Point defects in crystals that contain oxygen: calculated maximum gap near the Fermi level and maximum atomic spin moment

Using CP2K with PBEsol, we computed the maximum gap near the Fermi level and maximum atomic spin moment of 9 point defects in crystals that contain oxygen, and the table reports the results.

\begin{tabular}{lrrrr}
\hline
crystal & crystal structure & defect & max. gap near the Fermi level (eV) & max. spin moment of an atom (μB) \\
\hline
HfTi3O8 & Cm & 12.5\% N & 0.610 & 0.843 \\
CdH2O2 & Cm & Cu-doped, cell of 30 atoms & 0.866 & 0.668 \\
LaAlO3 & R-3c & V-doped, cell of 40 atoms & 1.403 & 2.080 \\
AlGaIn2O6 & R3 & Al vacancy, cell of 39 atoms & 2.002 & 0.370 \\
Si2N2O & Cmc2\_1 & 25\% Sb & 2.002 & 0.935 \\
ZrHfO4 & P-4m2 & Hf vacancy, cell of 23 atoms & 2.943 & 0.743 \\
ScGaO3 & R3c & Zn-doped, cell of 40 atoms & 3.380 & 0.140 \\
HfO2 & P2\_1/c & 12.5\% F & 3.520 & 0.447 \\
ZrO2 & P4\_2/nmc & Y-doped, cell of 24 atoms & 4.105 & 0.073 \\
\hline
\end{tabular}

The maximum atomic spin moment and the maximum gap near the Fermi level broadly move in opposite directions: a larger maximum atomic spin moment usually goes with a smaller maximum gap near the Fermi level. Compared with Cu-doped CdH2O2, Si2N2O with 25% Sb has a larger maximum atomic spin moment (0.935 μB versus 0.668 μB) but a maximum gap near the Fermi level that is larger (2.002 eV versus 0.866 eV), contrary to the general tendency. The values of the maximum gap near the Fermi level span a range between HfTi3O8 with 12.5% N, at 0.610 eV, and Y-doped ZrO2, at 4.105 eV.